We calculated the Young's modulus, mean nearest-neighbour distance, minimum optical phonon frequency and bulk modulus of 15 crystals that contain magnesium with PET-OMat-S, using UPET, and collect the values below.

```
crystal           structure  Young's modulus (GPa)  mean nearest-neighbour distance (Å)  min. optical phonon at Γ (cm⁻¹)  bulk modulus (GPa)
Ca2MgZnI2N2            Cmm2                  33.06                                 2.31                             51.8                37.5
MgZnHgTe3              Imm2                  39.86                                 2.77                             28.4                36.5
MgCdHgSe3              P3m1                  40.06                                 2.65                             25.3                43.6
CaMgGeSe3               P-6                  40.73                                 2.72                           −129.2                40.9
MgBeCd2S4              P3m1                  42.44                                 2.37                             34.9                57.4
MgMnSeS                Pmm2                  43.40                                 2.47                             81.1                50.9
MgCd3Se2S2             Cmm2                  44.92                                 2.55                             46.2                49.0
MgZn4Te5                R3m                  45.09                                 2.69                             24.5                39.3
Li2MgSiS4            Pmn2_1                  46.50                                 2.25                             81.8                41.3
Mg2Pt          antifluorite                  54.12                                 2.72                            187.9                74.2
Mg3AsP                 Pmm2                  72.98                                 2.63                            101.3                47.6
MgZn2Ni              P4/mmm                  84.69                                 2.60                            130.8                83.2
MgFePd                 Imma                 116.01                                 2.64                             83.5               101.6
Mg3BN3               P4/mmm                 141.05                                 1.77                            149.3               110.7
Mg3Si2Ge2SnN8            P1                 197.53                                 1.88                            116.7               138.9
```

The Young's modulus and the bulk modulus tend to move together. Where the Young's modulus is higher, the bulk modulus is mostly higher too. Li2MgSiS4 and MgBeCd2S4 go against this tendency. Li2MgSiS4 has the higher Young's modulus (46.50 GPa against 42.44 GPa), yet its bulk modulus, 41.3 GPa, is lower than that of MgBeCd2S4, 57.4 GPa. At the top of the Young's modulus range stands Mg3Si2Ge2SnN8 with 197.53 GPa. At the bottom stands Ca2MgZnI2N2 with 33.06 GPa. Averaged over the 3 crystals that contain nitrogen, the Young's modulus is 123.88 GPa. The remaining crystals average 55.90 GPa.

Negative entries in the phonon table stand for imaginary frequencies. Where they appear, the structure is not stable in this form. Whether each of these crystals can actually be made is not settled by such calculations, and some are known only on paper.